## The effective electron mass and band gap of crystals that contain scandium

For 9 crystals that contain scandium, the effective electron mass and band gap were calculated with PBE, using Quantum ESPRESSO. The table collects the results. The geometries are those obtained by relaxing each crystal with PBEsol. Mean atomic masses are given by the formula of each crystal and are not results of the calculations.

```
crystal            electron mass (mₑ)  band gap (eV)  mean atomic mass (u)
ScGaP2O8 (P-4)                    0.7           5.07                  25.4
Sc3AlO6 (R3)                      2.5           4.42                  25.8
ScAl2Ga2N5 (R3m)                  0.2           2.64                  30.8
Sc2AlInN4 (Cm)                    0.5           1.34                  36.0
Sc2Sn2O7 (Fd-3m)                  0.4           2.93                  39.9
Sc3In2N5 (R-3m)                   0.6           1.21                  43.5
LaScO3 (P2_1/m)                   0.8           3.92                  46.4
LaScO3 (Pnma)                     1.3           4.03                  46.4
La2YScO6 (P2_1/c)                 1.5           4.27                  50.8
```

As a rule, though not without exceptions, a larger effective electron mass goes with a larger band gap in this table. The tendency does not hold for Sc3In2N5 and ScAl2Ga2N5. The effective electron mass of Sc3In2N5 is larger (0.6 mₑ against 0.2 mₑ), but its band gap is smaller (1.21 eV against 2.64 eV). ScGaP2O8 has the largest band gap in the table, 5.07 eV, and Sc3In2N5 has the smallest, at 1.21 eV.